## The maximum atomic spin moment and volume per atom of crystals of space group R3m

Each row of the table is one of 16 crystals of space group R3m. The maximum atomic spin moment and volume per atom are given for each. The calculations used r2SCAN and were run in the unnamed code.

| crystal | max. spin moment of an atom (μB) | volume per atom (Å³) |
|---|---|---|
| TiCrCN | 2.21 | 9.4 |
| GdB3C3 | 6.89 | 10.0 |
| FeCo3Ni3 | 2.81 | 10.8 |
| CoNi2Cu2 | 1.99 | 10.9 |
| Co3Ni3Ru | 2.00 | 11.3 |
| Fe4CoNi3 | 2.91 | 11.3 |
| Co3Ni3Pd | 2.04 | 11.4 |
| Mn3PO7 | 3.26 | 11.6 |
| Ni4PdPt2 | 1.09 | 13.0 |
| CoNi3Pd4 | 2.16 | 13.1 |
| HfVSiC | 0.68 | 13.6 |
| MnCu4Sn | 4.32 | 13.8 |
| ZrVSiC | 0.63 | 13.9 |
| CrAgS2 | 2.76 | 18.3 |
| MnZn4Se5 | 4.32 | 23.3 |
| MnCd4Te4Se | 4.58 | 33.3 |

Look at the volume per atom and maximum atomic spin moment columns side by side. No clear trend appears in this set. Which crystal has the largest maximum atomic spin moment? It is GdB3C3, at 6.89 μB. The smallest belongs to ZrVSiC, at 0.63 μB.